## Calculated effective hole mass and mean nearest-neighbour distance of crystals of space group R3

For 12 crystals of space group R3, we calculated the effective hole mass and mean nearest-neighbour distance with PBE, using VASP. The results are collected in the table below. Unlike the other columns, the mean atomic mass is fixed by the formula and was not calculated.

| crystal | hole mass (mₑ) | mean nearest-neighbour distance (Å) | mean atomic mass (u) |
|---|---|---|---|
| CsNaPb2F6 | 0.840 | 2.492 | 68.43 |
| Ga5InN6 | 0.364 | 1.984 | 45.62 |
| AlFe3O6 | 1.342 | 1.913 | 29.05 |
| AlGaO3 | 2.078 | 1.903 | 28.94 |
| ScFe2BiO6 | 1.403 | 2.016 | 46.16 |
| Ga3InO6 | 1.586 | 1.978 | 42.00 |
| AlInO3 | 2.027 | 1.970 | 37.96 |
| Al6SbAs4P | 0.317 | 2.462 | 51.19 |
| Ga3In3WO12 | 4.397 | 1.970 | 48.92 |
| Sc2AlInO6 | 1.671 | 1.996 | 32.77 |
| LuAl6GaO12 | 3.663 | 1.902 | 29.93 |
| Li2NbVO6 | 2.747 | 1.855 | 25.37 |

Crystals with a larger mean nearest-neighbour distance tend to have a smaller effective hole mass, although the trend is not strict. Compared with AlFe3O6, Sc2AlInO6 has a larger mean nearest-neighbour distance (1.996 Å versus 1.913 Å) but an effective hole mass that is larger (1.671 mₑ versus 1.342 mₑ), contrary to the general tendency. The mean nearest-neighbour distance hardly distinguishes Ga5InN6 from AlInO3, with 1.984 Å and 1.970 Å. Their effective hole masses, however, are 0.364 mₑ and 2.027 mₑ.

Calculations of this kind do not show whether all of these crystals can be made, and some of them exist only on paper.